## Electron affinity and minimum direct gap across films with (001) faces

This entry records electron affinity and minimum direct gap for 12 films with (001) faces. None of the values are measured: each comes from a TPSS calculation in VASP. These runs used structures relaxed previously with r2SCAN.

```
crystal      crystal structure    film  electron affinity (eV)  minimum direct gap (eV)
CsReO4(001)           I4_1/amd   7.3 Å                    2.81                     4.49
MgTe(001)            rock salt  11.9 Å                    4.08                     1.31
NaSbO2(001)               C2/c   8.7 Å                    2.60                     2.17
In2AsP(001)              P2_13  11.1 Å                    4.29                     0.62
SiO2(001)                 C2/c  13.7 Å                    4.47                     2.29
SrZrO3(001)               Pnma   8.6 Å                    2.04                     3.69
TaNO(001)               P2_1/c   7.7 Å                    4.78                     2.13
HfO2(001)               rutile   8.0 Å                    1.70                     3.50
AgCl(001)            rock salt  16.3 Å                    4.31                     2.30
BeO(001)              P4_2/mnm  10.8 Å                    1.27                     5.70
NaI(001)             rock salt  12.8 Å                    1.95                     4.09
HfSnO4(001)             P2_1/m  13.6 Å                    4.23                     2.39
```

- There is a general tendency in the table for a larger electron affinity to go with a smaller minimum direct gap, although it does not hold for every pair.
- CsReO4(001) goes against this: its electron affinity is larger than that of HfO2(001) (2.81 eV against 1.70 eV), yet its minimum direct gap is larger (4.49 eV against 3.50 eV).
- Of the crystals listed, BeO(001) has the largest minimum direct gap, at 5.70 eV, whilst In2AsP(001) has the smallest, at 0.62 eV.